Using the unnamed code and r2SCAN, I worked out the mean nearest-neighbour distance and density of 13 crystals of four elements. The results are gathered in the table. I include the mean atomic mass for reference. It depends only on the formula.

```
crystal,structure,mean atomic mass (u),mean nearest-neighbour distance (Å),density (g/cm³)
Pd2Pt2SiGe,Cm,117.29,2.454,12.21
Ga4Co6Ge3Sn,C2,69.22,2.395,8.61
ZrTi2Pb3O9,P4/mmm,63.50,2.133,8.13
TiAl2NiCu4,Pmmm,51.84,2.566,6.78
ZrTi2NbN4,P4/mmm,41.99,2.155,6.61
Ba2HfTiSe6,Fm-3m,97.48,2.757,5.97
HfTiNb2Si8,Cm,53.07,2.510,5.85
In4SbAs2P,P3m1,95.23,2.642,5.38
B4SbAsP2,Cm,37.73,2.006,4.58
AlIn5AsP5,P3m1,69.24,2.515,4.55
RbKSn2O3,R-3m,58.57,2.323,4.34
NaLi3Nb4O12,C2,30.37,1.936,4.16
ScAlB2N4,Pm,18.70,1.679,3.52
```

Crystals with a higher mean atomic mass mostly turn out to have a larger mean nearest-neighbour distance as well. The rule does not hold for Ga4Co6Ge3Sn compared with TiAl2NiCu4. Its mean atomic mass is higher (69.22 u versus 51.84 u), but its mean nearest-neighbour distance is smaller (2.395 Å versus 2.566 Å). Of all the crystals in the table, Ba2HfTiSe6 has the largest mean nearest-neighbour distance, 2.757 Å. The smallest mean nearest-neighbour distance, 1.679 Å, belongs to ScAlB2N4.